Here are the elastic constant C33, bulk modulus, elastic constant C13 and formation energy for 11 crystals that contain selenium. All values were calculated with MACE-MPA-0, using MACE 0.3.16.

```
crystal,C33 (GPa),bulk modulus (GPa),C13 (GPa),formation energy (eV/atom)
Y2Se2S (P-6m2),124,47,-1.5,-1.71
Y2Te2Se (P-6m2),113,41,6.5,-1.41
MgZnCd2Se4 (I-4),57,44,38.0,-0.81
LiInSe2 (I4_1/amd),43,35,18.9,-0.77
Zn3TeSeS (P3m1),102,51,29.8,-0.63
CaHgGeSe3 (P-6),33,21,13.2,-0.59
Pb7Se5S2 (R-3m),64,45,35.4,-0.57
Cd5Te4Se (I-4m2),44,34,29.5,-0.51
AlCuHg2Se4 (I-4),55,49,42.2,-0.42
CdSnSeS (P4/mmm),96,50,32.1,-0.42
VBeAg2Se4 (I-4),56,49,39.9,-0.41
```

The lowest formation energy belongs to Y2Se2S, at −1.71 eV/atom. The highest belongs to VBeAg2Se4, at −0.41 eV/atom. As a rule, a higher formation energy goes with a higher elastic constant C13 in this table, with some exceptions. Cd5Te4Se and MgZnCd2Se4 go against this. The formation energy of Cd5Te4Se is higher (−0.51 eV/atom against −0.81 eV/atom), but its elastic constant C13 is lower than that of MgZnCd2Se4 (29.5 GPa against 38.0 GPa).